## Distance to the site's neighbours, change in volume per atom and substitution energy: results for gallium-doped crystals that contain aluminium

Calculations with PET-OMat-S in UPET gave distance to the site's neighbours, change in volume per atom and substitution energy for 16 gallium-doped crystals that contain aluminium, as tabulated below.

| crystal | crystal structure | defect | mean distance to neighbours (Å) | change in volume (%) | substitution energy (eV) |
|---|---|---|---|---|---|
| Al4CuRu | I422 | Ga-doped, cell of 24 atoms | 3.076 | 1.04 | 0.210 |
| Al5InN6 | Cm | Ga-doped, cell of 24 atoms | 2.001 | 0.78 | 1.774 |
| ZrHfAl4C5 | R3m | Ga-doped, cell of 33 atoms | 2.059 | 0.42 | 1.236 |
| AlCuS2 | I-42d | Ga-doped, cell of 32 atoms | 2.312 | 0.27 | 0.968 |
| Al5Cu2 | P-1 | Ga-doped, cell of 35 atoms | 2.756 | 0.11 | 0.186 |
| Al3Ni2 | P-3m1 | Ga-doped, cell of 30 atoms | 2.684 | 0.05 | 0.294 |
| ZnAlPS | R3m | Ga-doped, cell of 64 atoms | 2.366 | 0.04 | 0.725 |
| Al4As3P | R3m | Ga-doped, +3% biaxial strain in the (0001) plane, cell of 32 atoms | 2.486 | 0.03 | 0.388 |
| VMn2Al | Heusler | Ga-doped, cell of 32 atoms | 2.523 | 0.03 | 0.332 |
| AlMo3 | Pm-3n | Ga-doped, cell of 32 atoms | 2.776 | 0.00 | 0.240 |
| TiTaAl4 | Amm2 | Ga-doped, cell of 36 atoms | 2.851 | −0.05 | 0.147 |
| Ti3Ta3Al2C4 | P3m1 | Ga-doped, cell of 48 atoms | 2.989 | −0.07 | 0.051 |
| Ti2AlN | P6_3/mmc | Ga-doped, cell of 32 atoms | 2.913 | −0.08 | −0.086 |
| AlBSb2 | R3m | Ga-doped, cell of 28 atoms | 2.608 | −0.14 | −0.066 |
| V3Al | Pm-3n | Ga-doped, cell of 32 atoms | 2.689 | −0.17 | −0.137 |
| BaAlGe | P-6m2 | Ga-doped, +2.25% biaxial strain in the (0001) plane, cell of 24 atoms | 2.598 | −0.24 | −0.183 |

Of all entries, Ga-doped Al4CuRu shows the largest change in volume per atom and Ga-doped BaAlGe the smallest: 1.04 % against −0.24 %. Change in volume per atom generally follows substitution energy: crystals whose substitution energy is higher mostly have a larger change in volume per atom. The tendency does not hold for Ga-doped ZnAlPS and Ga-doped Al4CuRu. With substitution energy values of 0.725 eV and 0.210 eV, the change in volume per atom of Ga-doped ZnAlPS is smaller: 0.04 % against 1.04 %. The 3 crystals that contain copper have a mean change in volume per atom of 0.47 %. The others average 0.05 %.